**Results for crystals of two elements: volume per atom and density**

The table lists the volume per atom and density of 11 crystals of two elements, calculated with BP86 in GPAW 26.7.0. The mean atomic mass is computed from the formula and is not an output of the calculations.

```
crystal	structure	volume per atom (Å³)	density (g/cm³)	mean atomic mass (u)
SiC	P6_3mc	10.60	3.1	20.05
SiC	wurtzite	10.61	3.1	20.05
GaAs	wurtzite	24.25	5.0	72.32
AlN	wurtzite	10.70	3.2	20.49
TaS2	CdI2 type	21.15	6.4	81.69
CdS	wurtzite	26.02	4.6	72.23
InAs	wurtzite	29.69	5.3	94.87
PtTe2	CdI2 type	26.19	9.5	150.09
RuB2	Pmmn	9.08	7.5	40.90
SrAl4	I4/mmm	22.64	2.9	39.11
ZnO	wurtzite	12.22	5.5	40.69
```

The mean atomic mass mostly increases along with the density, with some exceptions. Compare RuB2 and InAs: the density is 7.5 g/cm³ for RuB2 and 5.3 g/cm³ for InAs, so RuB2 has the higher density. Its mean atomic mass is nevertheless lower, at 40.90 u against 94.87 u. The volume per atom explains why InAs is the less dense of the two despite its heavier atoms: 29.69 Å³ for InAs, compared with 9.08 Å³ for RuB2. At 9.5 g/cm³, the density of PtTe2 is the highest in the set. The density of SrAl4, 2.9 g/cm³, is the lowest.